Reflectance at 589 nm, lattice parameter c and extinction coefficient at 589 nm for crystals of space group I-4 that contain selenium, as calculated

Calculations with HSE06 in VASP give the reflectance at 589 nm, lattice parameter c and extinction coefficient at 589 nm for the 6 crystals of space group I-4 that contain selenium in the table below.

```
crystal      reflectance at 589 nm (%)  c (Å)  extinction coefficient at 589 nm
ZnCuAgSiSe4                       21.9  11.71                              0.13
CuAgHgSiSe4                       25.2  11.44                              0.33
MgCuAgSiSe4                       19.7  11.40                              0.07
AlGaAu2Se4                        24.8  11.21                              0.23
AlGaAg2Se4                        21.4  11.01                              0.06
Li2AlGaSe4                        15.6  10.82                              0.00
```

Of all the crystals in the table, ZnCuAgSiSe4 has the largest lattice parameter c, 11.71 Å, and Li2AlGaSe4 the smallest, 10.82 Å. There is a tendency for the extinction coefficient at 589 nm and the lattice parameter c to rise together: crystals with a higher extinction coefficient at 589 nm usually have a larger lattice parameter c. CuAgHgSiSe4 and ZnCuAgSiSe4 go against this. Although CuAgHgSiSe4 has the higher extinction coefficient at 589 nm of the two (0.33 and 0.13), its lattice parameter c of 11.44 Å is smaller than the 11.71 Å of ZnCuAgSiSe4. The mean lattice parameter c is 11.52 Å for the 3 crystals that contain silicon and 11.01 Å for all the others.